Using PET-OMAD-S in UPET, the elastic constant C13, volume per atom and transverse speed of sound were calculated for 11 crystals that contain lithium, and the results are tabulated below.

<table>
<tr><th>crystal</th><th>structure</th><th>C13 (GPa)</th><th>volume per atom (Å³)</th><th>transverse speed of sound (km/s)</th></tr>
<tr><td>Li3Bi</td><td>P6_3/mmc</td><td>2</td><td>20.595</td><td>2.0</td></tr>
<tr><td>LiMgSn</td><td>P6_3/mmc</td><td>11</td><td>21.568</td><td>2.1</td></tr>
<tr><td>LiSb</td><td>P4/mmm</td><td>19</td><td>20.969</td><td>1.7</td></tr>
<tr><td>LiBeAs</td><td>P4/nmm</td><td>19</td><td>14.103</td><td>3.2</td></tr>
<tr><td>Li3Sb</td><td>P6_3/mmc</td><td>2</td><td>19.232</td><td>2.7</td></tr>
<tr><td>KLiS</td><td>P4/nmm</td><td>20</td><td>20.977</td><td>3.0</td></tr>
<tr><td>Li13Ge5</td><td>P-3m1</td><td>1</td><td>14.632</td><td>3.0</td></tr>
<tr><td>SrLi2GeS4</td><td>I-42m</td><td>29</td><td>20.376</td><td>2.6</td></tr>
<tr><td>CsLiTe</td><td>P4/nmm</td><td>10</td><td>33.773</td><td>1.3</td></tr>
<tr><td>LiCoO2</td><td>R-3m</td><td>60</td><td>7.890</td><td>4.2</td></tr>
<tr><td>LiAlPI</td><td>R3m</td><td>5</td><td>25.346</td><td>1.7</td></tr>
</table>

As a tendency, a higher transverse speed of sound goes with a smaller volume per atom. KLiS and SrLi2GeS4 run against this: KLiS has the higher transverse speed of sound (3.0 km/s against 2.6 km/s), yet its volume per atom is larger, 20.977 Å³ against 20.376 Å³.